### Band gap and mean nearest-neighbour distance computed for a set of crystals that contain zirconium

The values of band gap and mean nearest-neighbour distance shown here for 8 crystals that contain zirconium were obtained from calculations with MS1, run in VASP 6.6.1.

| crystal | structure | band gap (eV) | mean nearest-neighbour distance (Å) |
|---|---|---|---|
| ZrWMoO8 | Cm | 3.2 | 1.8029 |
| Ba2ZrTiO6 | P4/mmm | 2.3 | 2.1885 |
| ZrAs | NiAs type | 0.0 | 2.7525 |
| ZrNbC2 | P-3m1 | 0.0 | 2.2830 |
| ZrO2 | P4_2/nmc | 4.6 | 2.0673 |
| ZrAs | R3m | 0.0 | 2.6970 |
| ZrAs | P6_3/mmc | 0.0 | 2.6971 |
| Zr2HfGeS8 | C222 | 0.9 | 2.4547 |

Crystals with a larger band gap tend to have a smaller mean nearest-neighbour distance, though not in every case. The tendency does not hold for ZrO2 and ZrWMoO8. Although the band gap of ZrO2 is larger (4.6 eV compared with 3.2 eV), its mean nearest-neighbour distance of 2.0673 Å is larger than the 1.8029 Å of ZrWMoO8. Separating the table into crystals that contain oxygen and those that do not gives mean band gaps of 3.4 eV for the 3 in the first group and 0.2 eV for the rest.